**Elastic constant C44 and longitudinal speed of sound for a set of crystals that contain aluminium**

For 8 crystals that contain aluminium we computed the elastic constant C44 and longitudinal speed of sound at the SevenNet-l3i5 level in SevenNet 0.13.0. The results are given in the following table.

\begin{tabular}{lrr}
\hline
crystal & C44 (GPa) & longitudinal speed of sound (km/s) \\
\hline
Al2Cu3Ru3 (R-3m) & 19.4 & 4.891 \\
TiAl2W3C2 (P3m1) & 61.5 & 5.046 \\
VAl3N (Pm-3m) & 39.4 & 5.953 \\
Al2Ga5BiO12 (R3) & 59.7 & 6.388 \\
AlInO3 (R32) & 77.8 & 7.212 \\
Al2CO (R3m) & 60.5 & 8.919 \\
Sc4AlN5 (I4/mmm) & 151.3 & 9.697 \\
AlN (zinc blende) & 170.8 & 10.549 \\
\hline
\end{tabular}

- The longitudinal speed of sound is highest for AlN (10.549 km/s) and lowest for Al2Cu3Ru3 (4.891 km/s).
- The elastic constant C44 and the longitudinal speed of sound mostly move together here. A crystal with a higher elastic constant C44 usually also has a higher longitudinal speed of sound.
- The trend does not hold for TiAl2W3C2 and Al2Ga5BiO12. The elastic constant C44 is 61.5 GPa for TiAl2W3C2 and 59.7 GPa for Al2Ga5BiO12, while the longitudinal speed of sound is 5.046 km/s for TiAl2W3C2, which is lower than the 6.388 km/s of Al2Ga5BiO12.
- With elastic constants C44 of 61.5 GPa and 60.5 GPa, TiAl2W3C2 and Al2CO are almost level, but the longitudinal speed of sound separates them clearly: 5.046 km/s against 8.919 km/s.
- The mean longitudinal speed of sound is 8.733 km/s for the group of 3 crystals that contain nitrogen, against 6.491 km/s outside that group.